Minimum direct gap and ionisation energy in a set of films with (010) faces

The table lists 13 films with (010) faces with their minimum direct gap and ionisation energy, calculated with PW91 in GPAW 26.7.0. Before these calculations, the crystal structures had been relaxed with PBEsol.

```
crystal,crystal structure,film,minimum direct gap (eV),ionisation energy (eV)
Si5Sn(010),Imm2,"11.9 Å, H-capped",0.61,4.360
MgZn2CdO4(010),–,"11 Å, Cd at the surface",0.68,5.142
In6Sb2AsP3(010),Cm,6.5 Å,0.76,4.927
Si3GeSn2(010),Imm2,"8.3 Å, H-capped",0.77,4.363
In3As2P(010),Imm2,12.8 Å,0.81,4.851
Si7C(010),Cm,3.6 Å,0.86,5.034
Si3Ge2Sn(010),Imm2,"8.1 Å, H-capped",0.89,4.481
Al3GaSb3P(010),Cm,8.5 Å,1.16,4.837
AlGa2In2As5(010),Cm,8.2 Å,1.19,4.973
SnSiO4(010),Cmmm,12.9 Å,1.46,7.191
AlGa2InS6(010),Cm,3.7 Å,1.52,5.459
GaAlP2(010),Pmc2_1,6.7 Å,1.79,5.565
Nb2O5(010),Pmmn,6.4 Å,2.61,5.845
```

The minimum direct gap ranges from 0.61 eV for Si5Sn(010) to 2.61 eV for Nb2O5(010). A larger minimum direct gap tends to go with a higher ionisation energy in this table. The tendency does not hold for Si3Ge2Sn(010) and MgZn2CdO4(010). Although Si3Ge2Sn(010) has the larger minimum direct gap, 0.89 eV compared with 0.68 eV, its ionisation energy of 4.481 eV is lower than the 5.142 eV of MgZn2CdO4(010). The 3 crystals that contain oxygen have a mean minimum direct gap of 1.58 eV, the others one of 1.04 eV.